The table below lists the calculated mean nearest-neighbour distance and elastic constant C12 of 10 crystals that contain phosphorus. All values were obtained with rVV10 in the unnamed plane-wave code.

```
crystal     structure  mean nearest-neighbour distance (Å)  C12 (GPa)
Bi5PTe3Se3       P3m1                                3.020         24
SrCdPF         P4/nmm                                2.622         24
GaAsP2Te6          R3                                2.598         23
CaCdPF         P4/nmm                                2.555         28
GaAsP2Se6          R3                                2.389         34
Al2PN           P-6m2                                2.111        170
InBPN           P-6m2                                1.988        161
BP           P6_3/mmc                                1.858        103
B2PN            P-6m2                                1.692        226
B6PN5             R32                                1.504        181
```

The elastic constant C12 ranges from 23 GPa for GaAsP2Te6 to 226 GPa for B2PN. Broadly speaking, elastic constant C12 and mean nearest-neighbour distance move in opposite directions in this table. The trend fails for Al2PN against BP: Al2PN leads in elastic constant C12 (170 GPa against 103 GPa), but its mean nearest-neighbour distance is larger (2.111 Å against 1.858 Å). Those 4 crystals that contain nitrogen average 184 GPa in elastic constant C12, while the remaining ones average 39 GPa.